# Mean nearest-neighbour distance and formation energy of crystals that contain niobium

This table holds calculated mean nearest-neighbour distance and formation energy for 21 crystals that contain niobium. The calculations used PBE and were run in VASP. Mean atomic masses are given from the formula and are not calculation results.

\begin{tabular}{lrrr}
\hline
crystal & mean atomic mass (u) & mean nearest-neighbour distance (Å) & formation energy (eV/atom) \\
\hline
TaNbBi2 (Cm) & 173 & 2.8860 & 0.442 \\
Nb3Au (Fm-3m) & 119 & 2.8569 & 0.046 \\
TaNbAs3P (Cm) & 88 & 2.5883 & -0.539 \\
TiNbSi2 (Immm) & 49 & 2.5850 & -0.459 \\
TiTaNbCo9 (Amm2) & 71 & 2.5404 & -0.217 \\
Nb3V3As2 (R32) & 73 & 2.5386 & -0.360 \\
NbFe6Ge6 (P6/mmm) & 66 & 2.5228 & -0.184 \\
NaNbS3 (R3c) & 42 & 2.3988 & -0.897 \\
Nb4AlC3 (P6\_3/mmc) & 54 & 2.2847 & -0.641 \\
Hf2TaNbC4 (I4/mmm) & 85 & 2.2580 & -0.837 \\
ZrNb3N4 (Pm-3m) & 53 & 2.2313 & -1.184 \\
HfTaNbN3 (Cm) & 82 & 2.2070 & -1.298 \\
Nb3AlN4 (P-6m2) & 45 & 2.1892 & -1.023 \\
Ta5NbV2C8 (P2/m) & 75 & 2.1883 & -0.582 \\
La2YNbO7 (Ama2) & 52 & 2.1301 & -3.361 \\
NaNb2BiO6 (P4mm) & 51 & 2.1256 & -2.091 \\
NbN (P-62m) & 53 & 2.0891 & -1.187 \\
NbGaCd2O6 (P4/mmm) & 48 & 2.0856 & -1.638 \\
LiNbO2 (P-6m2) & 33 & 2.0726 & -1.869 \\
NbAlPb2O6 (Pmm2) & 63 & 2.0454 & -2.152 \\
Ta3NbO10 (P4mm) & 57 & 1.9189 & -2.710 \\
\hline
\end{tabular}

Where the mean nearest-neighbour distance is larger, the formation energy is mostly higher too. TaNbAs3P and NbFe6Ge6 go against this tendency. TaNbAs3P has the larger mean nearest-neighbour distance of the two (2.5883 Å against 2.5228 Å). Yet its formation energy is lower: -0.539 eV/atom against -0.184 eV/atom.